Crystals of space group Pmm2, calculated net spin moment per atom and band gap on the k-point mesh

The net spin moment per atom and band gap on the k-point mesh of 9 crystals of space group Pmm2 were calculated with PBE+U in VASP and are listed below. Zero stands for any gap under 0.1 eV. The column of mean atomic mass is derived from the formula alone.

```
crystal       net moment per atom (μB)  gap on the k-point mesh (eV)  mean atomic mass (u)
La3GdCl4O4                        0.58                           4.2                  65.0
ZnFe8Ni3O16                       0.07                           2.2                  33.7
HfV4Pb5O15                        0.00                           1.7                  66.3
Fe9Ni3O16                         0.07                           1.7                  33.4
ZrCrPb2O6                         0.00                           0.9                  65.4
Ba5EuZn2Au20                      0.25                           0.0                 175.3
Ti3Mn2Pb5O15                      0.24                           0.0                  61.2
Gd4Ir3Ge8                         0.01                           0.0                 119.1
Sr3Cr2InO8                        0.00                           0.0                  43.5
```

No clear link between band gap on the k-point mesh and net spin moment per atom is visible here.